**Calculated minimum direct gap and ionisation energy of films that contain antimony**

This table covers 9 films that contain antimony. Their minimum direct gap and ionisation energy were calculated with PBE using CP2K. All structures were first relaxed with LDA.

| crystal | crystal structure | film | minimum direct gap (eV) | ionisation energy (eV) |
|---|---|---|---|---|
| CaZn2Sb2(11-20) | P-3m1 | 6.6 Å | 0.715 | 4.0 |
| Na2YSbF8(11-20) | – | 8 Å, Sb at the surface | 4.816 | 6.5 |
| InSb(110) | zinc blende | 9.1 Å | 0.925 | 4.5 |
| Al2InBSb4(11-20) | R3m | 8.4 Å | 0.778 | 4.6 |
| Ga3SbP2(11-20) | P3m1 | 7.9 Å | 1.259 | 4.9 |
| Al5SbAs3P(11-20) | R3m | 8.1 Å | 1.240 | 5.2 |
| GaSb(110) | zinc blende | 8.6 Å | 1.086 | 4.4 |
| GaInSbAs(11-20) | R3m | 4.3 Å | 1.544 | 5.0 |
| Ga3SbAsP(11-20) | P3m1 | 8.0 Å | 1.290 | 4.8 |

The ionisation energy ranges from 4.0 eV for CaZn2Sb2(11-20) to 6.5 eV for Na2YSbF8(11-20). A larger minimum direct gap goes, on the whole, with a higher ionisation energy. Against the trend, GaSb(110) combines a larger minimum direct gap than Al2InBSb4(11-20) (1.086 eV versus 0.778 eV) with a lower ionisation energy (4.4 eV versus 4.6 eV).